Table lists 9 films with (010) faces with work function and density of states near the Fermi level, calculated with BLYP in SIESTA 5.4.2. Input structures: relaxed with PBE.

\begin{tabular}{lrrrr}
\hline
crystal & crystal structure & film & work function (eV) & DOS within 0.2 eV of the Fermi level (states/eV per atom) \\
\hline
ZrHfSi2(010) & Pmc2\_1 & 15.9 Å & 3.2 & 0.6 \\
Zr3Ru2WSi3(010) & Amm2 & 11.9 Å & 3.2 & 0.6 \\
Mo2C(010) & Pbcn & 9.1 Å & 3.5 & 0.7 \\
Al2NiCu(010) & Cm & 8.7 Å & 3.8 & 0.4 \\
NbW(010) & Cmmm & 6.8 Å & 3.8 & 1.1 \\
Nb2CS(010) & Imm2 & 9.5 Å & 3.8 & 0.6 \\
TiVSi4(010) & Amm2 & 7.0 Å & 3.9 & 0.5 \\
PtRu2(010) & Immm & 9.6 Å & 4.5 & 1.3 \\
Pt2SiGe(010) & P2\_1/m & 3.7 Å & 4.6 & 0.6 \\
\hline
\end{tabular}

Work function and density of states near the Fermi level show no consistent trend here.